The minimum optical phonon frequency, maximum zone-centre phonon frequency without LO shift, density and mean nearest-neighbour distance shown for these 9 crystals that contain zinc are calculated values, obtained with BLYP in SIESTA.

| crystal | min. optical phonon at Γ (cm⁻¹) | max. phonon at Γ, no LO shift (cm⁻¹) | density (g/cm³) | mean nearest-neighbour distance (Å) |
|---|---|---|---|---|
| Zn2PCl (P-4m2) | −120 | 338 | 3.02 | 2.508 |
| ZnNi3N (Pm-3m) | 126 | 575 | 7.66 | 2.064 |
| ZnCu (Pmma) | 85 | 232 | 7.95 | 2.593 |
| ZnO (P4_2/mnm) | −26 | 572 | 5.13 | 1.982 |
| ZnCd3N (Pm-3m) | −28 | 355 | 6.85 | 2.521 |
| Y2ZnPt (P4/mmm) | 73 | 181 | 8.03 | 3.070 |
| MgZn (Pmma) | 101 | 252 | 4.15 | 2.840 |
| ZnPbSeS (R3m) | 37 | 298 | 5.64 | 2.549 |
| Mg3ZnN (Pm-3m) | 148 | 486 | 3.13 | 2.340 |

Of all the crystals listed, Mg3ZnN has the highest minimum optical phonon frequency (148 cm⁻¹) and Zn2PCl the lowest minimum optical phonon frequency (−120 cm⁻¹). There is no obvious trend linking density to minimum optical phonon frequency among these crystals. In the table, negative phonon frequencies stand for imaginary ones. An imaginary frequency means the structure is not stable in this form.